The table lists the Young's modulus, transverse speed of sound and density of 12 crystals that contain platinum. All values were calculated with EAM in LAMMPS.

```
crystal             Young's modulus (GPa)  transverse speed of sound (km/s)  density (g/cm³)
Al2Ni5Pt (I4/mmm)                     110                               2.1             9.06
Fe4CoNi4Pt (Pm)                       143                               2.3            10.38
FeCo6Pt (P4/mmm)                      137                               2.1            10.91
Fe3Pd4Pt (I4/mmm)                     166                               2.3            12.03
Cu2AgPt (R-3m)                        116                               1.8            12.88
NiCu2Pt (P4/mmm)                      160                               2.1            13.52
AlCoPt2 (R3m)                         165                               2.1            13.87
TiPdPt2 (P4mm)                        124                               1.8            14.52
Fe2Ni2PdPt3 (Cmmm)                    150                               1.9            14.94
Ta8Ni3Pt (P422)                       141                               1.8            15.73
FeCo5Pt6 (Cmmm)                       178                               2.0            16.36
Au3Pt5 (I4/mmm)                       126                               1.5            19.54
```

The density is highest for Au3Pt5, at 19.54 g/cm³, and lowest for Al2Ni5Pt, at 9.06 g/cm³. Transverse speed of sound and density mostly run in opposite directions. A higher transverse speed of sound usually comes with a lower density. Compare Fe3Pd4Pt with Al2Ni5Pt. The transverse speed of sound of Fe3Pd4Pt is higher, at 2.3 km/s against 2.1 km/s. But its density is higher, at 12.03 g/cm³ against 9.06 g/cm³.